Ionisation energy, electron affinity and band gap for a set of films with (110) faces that contain bismuth

The table below lists the ionisation energy, electron affinity and band gap of 6 films with (110) faces that contain bismuth, all calculated with r2SCAN in the unnamed code.

```
crystal        crystal structure    film  ionisation energy (eV)  electron affinity (eV)  band gap (eV)
CdSiBi2(110)               I-42d   9.2 Å                     4.4                    4.21          0.161
ZrCoBi(110)         half-Heusler  11.0 Å                     4.0                    3.80          0.248
Na3Bi(110)                 Fm-3m  16.1 Å                     3.4                    3.21          0.163
Bi2SeO6(110)                Ccce   5.3 Å                     6.6                    3.05          3.523
LaNiBi(110)         half-Heusler   9.4 Å                     3.4                    2.87          0.484
BaSrBiCl(110)             P4/mmm  13.2 Å                     3.3                    2.66          0.690
```

On the whole, crystals with a larger electron affinity have a smaller band gap, although the pattern is not perfect. ZrCoBi(110) goes against this. Its electron affinity is larger than that of Na3Bi(110) (3.80 eV against 3.21 eV), yet its band gap is larger (0.248 eV against 0.163 eV). The electron affinity is largest for CdSiBi2(110), at 4.21 eV, and smallest for BaSrBiCl(110), at 2.66 eV.